Maximum atomic spin moment and mean nearest-neighbour distance of films with (001) faces

Calculated values of the maximum atomic spin moment and mean nearest-neighbour distance are reported for 19 films with (001) faces. The unnamed code was used throughout, with PBE as the method.

| crystal | crystal structure | film | max. spin moment of an atom (μB) | mean nearest-neighbour distance (Å) |
|---|---|---|---|---|
| Ti3Se2S(001) | – | 9 Å, S at the surface | 0.59 | 2.5094 |
| Co2Cu(001) | P2/m | 12.3 Å | 1.77 | 2.4375 |
| Ti2MnTe6(001) | – | 8 Å, Ti at the surface | 3.09 | 2.6864 |
| Fe3Co2Sb10(001) | – | 8 Å, Co at the surface | 1.41 | 2.4972 |
| VO2(001) | C2/m | 6.2 Å | 0.77 | 1.8224 |
| Cr2Fe3Sb10(001) | – | 8 Å, Cr at the surface | 3.36 | 2.5711 |
| FeSiO3(001) | C2/c | 9.9 Å | 3.37 | 1.7005 |
| Ni(001) | fcc | 15.8 Å | 0.77 | 2.4668 |
| FeNi(001) | – | 9 Å, Fe at the surface | 2.95 | 2.4257 |
| Fe(001) | bcc | 7.1 Å | 2.92 | 2.4439 |
| MnFe6(001) | C2/m | 5.6 Å | 2.79 | 2.4699 |
| MnFeGe2(001) | P2_1 | 14.1 Å | 2.47 | 2.4061 |
| AlCoRu(001) | – | 8 Å, Ru at the surface | 1.38 | 2.4882 |
| GaMo4S8(001) | F-43m | 4.9 Å | 0.14 | 2.3254 |
| Fe3Ni2(001) | C2/m | 11.0 Å | 2.74 | 2.4533 |
| FeSb2(001) | Pnnm | 8.3 Å | 2.29 | 2.5227 |
| Cr3Te4(001) | C2/m | 6.1 Å | 2.82 | 2.5615 |
| CrCoSi2(001) | P2_1 | 4.6 Å | 2.47 | 2.3356 |
| FeGe(001) | P2_13 | 9.3 Å | 2.05 | 2.3899 |

The smallest maximum atomic spin moment is obtained for GaMo4S8(001), with 0.14 μB, and the largest for FeSiO3(001), with 3.37 μB. For the crystals in the table, the mean nearest-neighbour distance gives no clear indication of the maximum atomic spin moment. For Ni(001) and MnFe6(001), the mean nearest-neighbour distance is practically identical, at 2.4668 Å and 2.4699 Å, whereas the maximum atomic spin moment differs markedly, at 0.77 μB and 2.79 μB. The 10 crystals that contain iron have a mean maximum atomic spin moment of 2.64 μB, compared with 1.53 μB for the others.